We calculate the maximum atomic spin moments of 7 crystals of space group C2/m that contain sulfur with HSE06, using VASP, and collect the results in the table below. The structures come from a prior relaxation with rev-vdW-DF2. Unlike the other columns, the mean atomic mass comes directly from the formula rather than from the calculations.

```
crystal   max. spin moment of an atom (μB)  mean atomic mass (u)
MoSn2S6                                1.7                 58.41
CrPS4                                  3.1                 35.20
CrPS3                                  3.3                 35.83
MnPS3                                  4.4                 36.42
FeC2S2N2                               3.6                 24.57
FePS3                                  3.5                 36.60
MnBiS3                                 3.4                 72.02
```

The largest maximum atomic spin moment belongs to MnPS3, with 4.4 μB. At the other end, the maximum atomic spin moment of MoSn2S6 is smallest, with 1.7 μB. No consistent trend links the maximum atomic spin moment to the mean atomic mass among the crystals listed.